**Computed band gap, volume per atom and formation energy for a set of crystals of space group C2/c**

The following table holds results for 7 crystals of space group C2/c, namely their band gap, volume per atom and formation energy. These were computed with PBEsol in the unnamed plane-wave code. The mean atomic mass is taken from the formula of each crystal and does not come from the calculations. With PBEsol, calculated band gaps tend to be smaller than the measured values.

| crystal | band gap (eV) | volume per atom (Å³) | formation energy (eV/atom) | mean atomic mass (u) |
|---|---|---|---|---|
| ScBiS2 | 0.00 | 23.899 | -1.2915 | 79.5 |
| ScSbS2 | 0.00 | 22.965 | -1.2137 | 57.7 |
| ScAsS2 | 0.00 | 21.196 | -1.0244 | 46.0 |
| ScPS2 | 0.00 | 18.959 | -0.9333 | 35.0 |
| Pd4B3 | 0.00 | 10.995 | -0.1137 | 65.4 |
| AgAuPt | 0.00 | 16.124 | 0.0112 | 166.6 |
| AuPt2 | 0.00 | 15.653 | 0.0742 | 195.7 |

The formation energy mostly runs against the volume per atom, so that a larger volume per atom tends to come with a lower formation energy. This does not hold for AgAuPt and Pd4B3. Although AgAuPt has the larger volume per atom of the two (16.124 Å³ against 10.995 Å³), its formation energy is higher, at 0.0112 eV/atom against -0.1137 eV/atom. At 23.899 Å³, the volume per atom of ScBiS2 is the largest in this set, while Pd4B3 has the smallest volume per atom, 10.995 Å³.